# Calculated density of states near the Fermi level, work function and surface energy of films with (010) faces

We calculated the density of states near the Fermi level, work function and surface energy of 10 films with (010) faces with PBE. The calculations used the unnamed code. The table gives the results.

| crystal | crystal structure | film | DOS within 0.2 eV of the Fermi level (states/eV per atom) | work function (eV) | surface energy (J/m²) |
|---|---|---|---|---|---|
| IrMoO5(010) | Amm2 | 9.8 Å | 0.314 | 5.234 | 0.629 |
| Ba3Al2Si2(010) | Immm | 7.7 Å | 0.720 | 3.121 | 0.734 |
| HfWO4(010) | Cmmm | 10.5 Å | 0.682 | 3.254 | 0.811 |
| Mg2PdPt(010) | C2/m | 9.0 Å | 0.431 | 3.818 | 1.025 |
| TiPtSi2(010) | Pmc2_1 | 18.7 Å | 0.554 | 4.762 | 1.281 |
| HfVSi4(010) | Amm2 | 5.4 Å | 0.715 | 4.559 | 1.796 |
| ZrTi7N4(010) | Amm2 | 3.5 Å | 0.882 | 3.730 | 2.227 |
| NiPtRu2(010) | C2/m | 5.4 Å | 1.880 | 4.761 | 2.383 |
| Nb2CN(010) | C2/m | 7.9 Å | 0.471 | 3.645 | 2.576 |
| Hf2TiWC4(010) | C2/m | 6.4 Å | 0.411 | 3.678 | 3.101 |

Surface energy and density of states near the Fermi level vary without a clear pattern across the table. The 3 crystals that contain titanium have a mean surface energy of 2.203 J/m². The others have a mean of 1.422 J/m². The highest surface energy in the table belongs to Hf2TiWC4(010) (3.101 J/m²). The lowest surface energy belongs to IrMoO5(010) (0.629 J/m²).